In this table you will find 7 crystals that contain oxygen. I computed their effective electron mass and band gap with TPSS, running VASP. Before these calculations, the structures had been relaxed with another method, namely PBE. The mean atomic mass in the table is not a result of the calculations. It follows directly from the formula.

```
crystal    structure  mean atomic mass (u)  electron mass (mₑ)  band gap (eV)
CsInSO          Pmm2                 73.95                0.32          0.552
SrCaSn2O6     P4/mmm                 46.11                0.20          1.367
Sc2ZrHfO7     Cmc2_1                 42.87                2.40          3.121
ScInO3           R32                 41.55                0.34          2.834
AlInO3           R32                 37.96                0.25          2.396
MgZr2O5         Cmcm                 35.84                1.54          4.471
SiGe2SnO8        P-1                 35.00                0.23          1.603
```

Of the crystals in the table, MgZr2O5 has the largest band gap (4.471 eV) and CsInSO the smallest (0.552 eV). As a rough rule, the larger the effective electron mass, the larger the band gap, with some exceptions. Compare CsInSO and SiGe2SnO8. The effective electron mass is 0.32 mₑ for CsInSO and 0.23 mₑ for SiGe2SnO8, the band gap 0.552 eV and 1.603 eV. Here the crystal with the larger effective electron mass has the smaller band gap, contrary to the trend.